For 6 point defects in crystals that contain zinc, we calculated the distance to the site's neighbours, gap between filled and empty levels and change in volume per atom with PBEsol, using the unnamed code. The results are collected in the table.

| crystal | crystal structure | defect | mean distance to neighbours (Å) | gap between filled and empty levels (eV) | change in volume (%) |
|---|---|---|---|---|---|
| ZnAg2GeTe4 | I-4 | As-doped, cell of 32 atoms | 2.47 | 0.000 | −1.667 |
| ZnS | wurtzite | Be-doped, cell of 36 atoms | 2.14 | 2.283 | −1.620 |
| Zn3GaInO6 | R3m | Cd-doped, cell of 44 atoms | 2.25 | 0.000 | 0.222 |
| ZnGa2S4 | P-42m | Cd-doped, cell of 28 atoms | 2.49 | 1.931 | 2.147 |
| ZnGeAs2 | I-42d | Te-doped, cell of 32 atoms | 2.67 | 0.000 | 2.637 |
| ZnTe | wurtzite | Pb-doped, cell of 36 atoms | 3.03 | 0.778 | 2.999 |

No clear connection between the gap between filled and empty levels and the distance to the site's neighbours can be seen in this table.